CP2K calculations at the PBE level were carried out for 13 crystals that contain tungsten, and the resulting mean nearest-neighbour distance and density are tabulated below.

```
crystal                   mean nearest-neighbour distance (Å)  density (g/cm³)
W2Mo (Fmmm)                                              2.74             16.1
TaW4C5 (P-6m2)                                           2.20             15.3
Ta3WC4 (Cmmm)                                            2.21             14.8
Nb2W (P-3m1)                                             2.81             11.8
WMo3N4 (P-3m1)                                           2.17             10.9
TiWC (P3m1)                                              2.12             10.7
WMoGe4 (P4/mmm)                                          2.71             10.1
WSb2 (Fdd2)                                              2.71              9.8
ZrHfW2P4 (Pmm2)                                          2.51              9.7
Ta2Nb2WP5 (R-3m)                                         2.48              9.1
ZrCu2WO6 (R-3)                                           1.97              7.2
NaWO3 (cubic perovskite)                                 2.11              7.2
Cs2TiWI6 (P-3m1)                                         3.08              5.2
```

The highest density in the table is found for W2Mo (16.1 g/cm³), the lowest for Cs2TiWI6 (5.2 g/cm³). The mean nearest-neighbour distance and the density do not appear to be related in any clear way here. The 3 crystals that contain carbon have a mean density of 13.6 g/cm³, the others one of 9.7 g/cm³.